A table of electron affinity, band gap and ionisation energy for films that contain indium

Calculations with HSE06+D3(BJ)-ATM, carried out in the unnamed code, give the electron affinity, band gap and ionisation energy of the 7 films that contain indium listed below. The crystal structures had been relaxed beforehand with PBE.

| crystal | crystal structure | film | electron affinity (eV) | band gap (eV) | ionisation energy (eV) |
|---|---|---|---|---|---|
| InCuSe2(110) | I-42d | 8.3 Å | 4.22 | 1.45 | 5.7 |
| InGaZnO4(11-20) | R3m | 8.4 Å | 4.22 | 2.88 | 7.1 |
| GaIn3As4(11-20) | R3m | 10.8 Å | 4.05 | 1.22 | 5.3 |
| GaIn4As5(100) | Imm2 | 8.6 Å | 3.90 | 1.42 | 5.3 |
| GaInSb2(11-20) | R3m | 11.4 Å | 3.87 | 0.98 | 4.9 |
| Al3In2Sb5(11-20) | R3m | 9.0 Å | 3.78 | 1.35 | 5.1 |
| Sc3InN4(110) | P4/mmm | 4.6 Å | 2.42 | 1.88 | 4.3 |

On the whole, a higher ionisation energy goes with a larger electron affinity in this table. Compared with GaInSb2(11-20), Al3In2Sb5(11-20) has the higher ionisation energy (5.1 eV against 4.9 eV). Even so, its electron affinity is smaller: 3.78 eV against 3.87 eV. Averaged over the 4 crystals that contain gallium, the electron affinity is 4.01 eV. For the remaining crystals the mean is 3.47 eV.